Computed minimum direct gap, effective hole mass and mean nearest-neighbour distance of selected sheets that contain germanium

Using rVV10 in the unnamed plane-wave code, I worked out the minimum direct gap, effective hole mass and mean nearest-neighbour distance for 10 sheets that contain germanium, and these calculated values make up the table below.

| crystal | form | minimum direct gap (eV) | hole mass (mₑ) | mean nearest-neighbour distance (Å) |
|---|---|---|---|---|
| GeBi2Te4 | 2 layers | 0.60 | 0.32 | 3.070 |
| TiGeTe6 | single layer | 0.37 | 0.13 | 2.834 |
| GeBiTe3 | 2 layers | 0.69 | 0.46 | 2.725 |
| InGeTe3 | 2 layers | 0.47 | 0.23 | 2.688 |
| GeSe | 4 layers | 0.97 | 0.32 | 2.606 |
| GeSnSeS | 4 layers | 0.93 | 0.46 | 2.586 |
| Ge2SeS | 3 layers | 1.13 | 0.58 | 2.514 |
| GeS | 2 layers | 1.58 | 1.52 | 2.466 |
| Ge3As2P | 2 layers | 0.86 | 0.62 | 2.445 |
| MgGeSn2O4 | single layer | 2.44 | 4.03 | 2.054 |

On the whole, crystals with a larger effective hole mass have a smaller mean nearest-neighbour distance, although the pattern is not perfect. GeBiTe3 and GeSe are a case where the tendency fails, since GeBiTe3 has the larger effective hole mass (0.46 mₑ compared with 0.32 mₑ) but a mean nearest-neighbour distance that is larger (2.725 Å compared with 2.606 Å). GeBi2Te4 comes out with the largest mean nearest-neighbour distance in the table, 3.070 Å, whilst MgGeSn2O4 has the smallest mean nearest-neighbour distance, 2.054 Å.